## Formation energy and mean nearest-neighbour distance in a set of crystals that contain aluminium

The table below gives the formation energy and mean nearest-neighbour distance of 16 crystals that contain aluminium, calculated with PBE in VASP.

```
crystal	structure	formation energy (eV/atom)	mean nearest-neighbour distance (Å)
Mn2AlIn3Co2	Fmmm	0.147	2.7220
AlIn5Sb3N3	Pm	0.089	2.2916
AlW	WC type	0.004	2.7677
AlGa3Bi2Sb2	C2	-0.065	2.7223
AlCu6Sn	Pmm2	-0.079	2.6009
AlIn6Sb4P3	R3m	-0.125	2.6641
Al2B3P5	R3m	-0.225	2.0532
AlTlSeS	P4/mmm	-0.236	2.7974
InAlN2	P-6m2	-0.267	2.0663
AlIn5P6	P-4m2	-0.290	2.5337
HfAlN	P31m	-0.636	2.1203
YAl2Ga4InN8	Cm	-0.673	1.9682
Y2Sc4Al3GaIn2N12	C2	-1.039	2.1371
LaAl2SbO6	R3	-2.675	1.9865
LaAlO3	P6_3/mmc	-3.098	1.9798
La5AlO9	R3	-3.337	2.1754
```

In terms of formation energy, Mn2AlIn3Co2 (0.147 eV/atom) and La5AlO9 (-3.337 eV/atom) mark the two ends of the range. The mean nearest-neighbour distance and the formation energy broadly rise together: entries whose mean nearest-neighbour distance is larger mostly have a formation energy that is higher too.

One departure from the trend involves AlTlSeS and AlIn5Sb3N3. The mean nearest-neighbour distance is 2.7974 Å for AlTlSeS and 2.2916 Å for AlIn5Sb3N3, whereas the formation energy is -0.236 eV/atom and 0.089 eV/atom respectively, so the formation energy of AlTlSeS is lower despite its larger mean nearest-neighbour distance. The comparison of La5AlO9 with Al2B3P5 gives a further counter-example. The mean nearest-neighbour distance of La5AlO9 is larger (2.1754 Å versus 2.0532 Å), yet its formation energy is lower, at -3.337 eV/atom as opposed to -0.225 eV/atom. Splitting the table, the 3 entries that contain lanthanum average -3.037 eV/atom in formation energy, compared with -0.261 eV/atom for the others.